**Point defects in crystals that contain silicon: distance to the site's neighbours and change in volume per atom**

We look at 10 point defects in crystals that contain silicon. Their distance to the site's neighbours and change in volume per atom were calculated with CHGNet 0.3.0. The code was the chgnet package.

```
crystal   crystal structure                      defect  mean distance to neighbours (Å)  change in volume (%)
WSi2                 I4/mmm                      10% Bi                             2.95                11.083
MoSiGe                 I4mm                    11.1% Cu                             2.68                −0.596
Co3RuSi4                 R3  Zn-doped, cell of 32 atoms                             2.65                 1.747
FeSi                  P2_13                      25% Co                             2.54                 0.036
Si7Ge                    Cm                    3.57% Al                             2.47                 0.960
SiGe5N8                  Pm                      20% Ce                             2.25                 7.300
Si                     Cmcm   B-doped, cell of 36 atoms                             2.11                −2.413
TaSiC2                 P3m1                    16.7% Al                             1.99                 1.321
SiGeO4              P-42_1m  Ga-doped, cell of 24 atoms                             1.96                 0.911
Si3Ge3N8                 Pm                    16.7% Al                             1.86                 0.071
```

Distance to the site's neighbours does not tell us much about change in volume per atom here. There is no clear pattern. WSi2 with 10% Bi has the largest distance to the site's neighbours, at 2.95 Å. Si3Ge3N8 with 16.7% Al has the smallest, at 1.86 Å.